## Crystals that contain antimony: calculated minimum direct gaps

This table collects LDA results for the minimum direct gaps of 9 crystals that contain antimony. I performed the calculations with GPAW 26.7.0. All structures were relaxed with PBEsol prior to the calculations reported here. The mean atomic mass in the table is not a result of the calculations but follows directly from each formula.

```
crystal           mean atomic mass (u)  minimum direct gap (eV)
Tl3SbSe3 (R3m)                   138.8                     0.78
AlSb (wurtzite)                   74.4                     0.96
NaSb (P2_1/c)                     72.4                     0.55
Ga3SbP2 (Imm2)                    65.5                     0.58
Ba2LaSbO6 (C2/m)                  63.1                     3.96
K3Sb (P6_3/mmc)                   59.8                     0.37
Ta3SbO10 (P4mm)                   58.9                     1.56
Al3SbP2 (Imm2)                    44.1                     0.67
Na3SbO3 (I-43m)                   34.1                     3.11
```

I find the largest minimum direct gap for Ba2LaSbO6 and the smallest for K3Sb, at 3.96 eV and 0.37 eV respectively. Within this table, the mean atomic mass and the minimum direct gap appear to be unrelated.